This table gathers calculated surface energy and mean nearest-neighbour distance for 12 films that contain carbon. The calculations were done in UPET with PET-OMat-S.

```
crystal           crystal structure    film  surface energy (J/m²)  mean nearest-neighbour distance (Å)
YCoC2(010)                     Amm2   6.8 Å                    2.3                               1.7975
WSiC2(11-20)                   P3m1   4.7 Å                    1.9                               1.8774
Si5GeC2(010)                     Cm  14.2 Å                    1.0                               1.9000
SiC(10-10)                NiAs type  12.4 Å                    2.6                               2.0059
Ti4CN3(110)                  P4/mmm   8.5 Å                    1.2                               2.0623
Ti2C(001)                     Fd-3m   6.5 Å                    1.8                               2.0818
Rb2PtC2(11-20)                P-3m1   5.5 Å                    0.2                               2.1010
TaNbC(11-20)                   P3m1   7.8 Å                    3.1                               2.1275
GeC(001)                  rock salt  15.2 Å                    0.7                               2.1481
TiAl2W3C2(11-20)               P3m1   6.0 Å                    2.5                               2.2034
ZrHfCN(110)                  P4/mmm   9.2 Å                    1.3                               2.2450
Zr3CN2(001)                  I4/mmm   7.0 Å                    1.0                               2.2775
```

Of the crystals in the table, TaNbC(11-20) has the highest surface energy, at 3.1 J/m², and Rb2PtC2(11-20) has the lowest surface energy, at 0.2 J/m². The surface energy does not follow the mean nearest-neighbour distance in any obvious direction for this set.